The table below lists the mean nearest-neighbour distance, electron affinity, minimum direct gap and surface energy of 17 films with (11-20) faces, calculated with PBE in Quantum ESPRESSO 7.5.

```
crystal            crystal structure    film  mean nearest-neighbour distance (Å)  electron affinity (eV)  minimum direct gap (eV)  surface energy (J/m²)
ZnS(11-20)                  wurtzite   3.8 Å                                 2.27                   3.226                     3.11                    0.3
Sc3AlN4(11-20)                  R-3m   7.8 Å                                 2.08                   3.093                     0.32                    2.6
HfSiC2(11-20)                    R3m   8.3 Å                                 1.94                   3.012                     0.84                    1.4
ZnHg4Se5(11-20)                  R3m   8.7 Å                                 2.57                   4.714                     0.72                    0.1
Pb2TeSe(11-20)                  R-3m   4.5 Å                                 2.91                   3.465                     1.39                    0.2
Al4AsP3(11-20)                   R3m   5.9 Å                                 2.37                   5.111                     0.38                    0.9
CaCN2(11-20)                    R-3m   5.6 Å                                 1.51                   1.707                     2.72                    0.7
Al2PN(11-20)                     R3m   5.2 Å                                 1.98                   4.357                     0.85                    0.8
HfAlN2F(11-20)                 P-6m2   6.6 Å                                 1.84                   4.202                     0.24                    0.9
Pb3Se2S(11-20)                 P-3m1   4.3 Å                                 2.79                   3.168                     1.80                    0.2
SrMg2N2(11-20)                 P-3m1   3.6 Å                                 2.11                   2.627                     0.50                    1.2
Li2WGeO6(11-20)                  R-3   7.6 Å                                 1.85                   5.307                     2.01                    1.0
Cd5Te2Se2S(11-20)                R3m   8.9 Å                                 2.64                   4.237                     1.31                    0.2
Ba2ScTaS6(11-20)                 R-3   7.1 Å                                 2.50                   4.413                     1.57                    0.4
Cs2O(11-20)                     R-3m   6.4 Å                                 2.64                   1.624                     0.63                    0.2
Ca2Zn2SeS3(11-20)               P3m1   8.3 Å                                 2.46                   2.798                     2.37                    0.3
CsMgCl3(11-20)              P6_3/mmc  11.2 Å                                 2.70                   2.195                     4.57                    0.1
```

The largest mean nearest-neighbour distance in the table belongs to Pb2TeSe(11-20) (2.91 Å), the smallest to CaCN2(11-20) (1.51 Å). A crystal with a larger mean nearest-neighbour distance usually has a lower surface energy, with some exceptions. One counterexample is Sc3AlN4(11-20), whose mean nearest-neighbour distance of 2.08 Å is larger than that of CaCN2(11-20) (1.51 Å). Its surface energy of 2.6 J/m² is nevertheless higher than the 0.7 J/m² found for CaCN2(11-20). Likewise, Pb2TeSe(11-20) has a larger mean nearest-neighbour distance than ZnHg4Se5(11-20) (2.91 Å versus 2.57 Å), while its surface energy is higher, at 0.2 J/m² against 0.1 J/m². With a mean nearest-neighbour distance of 2.08 Å for Sc3AlN4(11-20) and 2.11 Å for SrMg2N2(11-20), the two crystals are almost equal in this respect. Their surface energy, however, is 2.6 J/m² and 1.2 J/m².